Computed formation energy, minimum direct gap and mean nearest-neighbour distance of crystals of space group I4_1/amd that contain sulfur

Using VASP with PBE, I obtained formation energy, minimum direct gap and mean nearest-neighbour distance for 7 crystals of space group I4_1/amd that contain sulfur. These are listed in the table. The mean atomic mass is not a result of the calculations. It follows directly from the formula.

| crystal | formation energy (eV/atom) | mean atomic mass (u) | minimum direct gap (eV) | mean nearest-neighbour distance (Å) |
|---|---|---|---|---|
| ZrS2 | -1.450 | 52 | 0.9 | 2.55 |
| NaReS4 | -0.370 | 56 | 0.4 | 2.28 |
| AgReS4 | 0.013 | 70 | 1.3 | 2.22 |
| NaBiS2 | -0.722 | 74 | 1.0 | 2.83 |
| CsReS4 | -0.577 | 75 | 1.2 | 2.44 |
| HfS2 | -1.463 | 81 | 1.2 | 2.53 |
| TlReS4 | -0.208 | 86 | 1.1 | 2.36 |

The formation energy and the mean nearest-neighbour distance tend to move in opposite directions: a higher formation energy usually comes with a smaller mean nearest-neighbour distance. This does not hold for NaBiS2 and HfS2. Although NaBiS2 has the higher formation energy (-0.722 eV/atom against -1.463 eV/atom), its mean nearest-neighbour distance of 2.83 Å is larger than that of HfS2, 2.53 Å. The largest value of mean nearest-neighbour distance in this set, 2.83 Å, is that of NaBiS2. The smallest, 2.22 Å, is that of AgReS4.